Crystals of space group Pm, calculated effective electron mass and band gap

Table lists 7 crystals of space group Pm with effective electron mass and band gap, calculated with PBE in SIESTA 5.4.2. Geometry from a prior relaxation with r2SCAN. Mean atomic mass: taken from the formula, not computed.

| crystal | mean atomic mass (u) | electron mass (mₑ) | band gap (eV) |
|---|---|---|---|
| Si2GeSnO8 | 31 | 0.3 | 2.20 |
| Zr2As3PS12 | 46 | 0.8 | 1.07 |
| Zr2As3S12N | 45 | 0.7 | 0.75 |
| Si2SnPbO8 | 43 | 0.3 | 0.68 |
| Ta2NbVO10 | 48 | 1.6 | 1.37 |
| Zr2SbAs3S12 | 51 | 0.7 | 0.87 |
| AlInB2N4 | 27 | 0.4 | 0.99 |

Where the mean atomic mass is higher, the effective electron mass is mostly larger too. Exception: Si2SnPbO8 has the higher mean atomic mass (43 u vs 27 u for AlInB2N4), but its effective electron mass is smaller (0.3 mₑ vs 0.4 mₑ).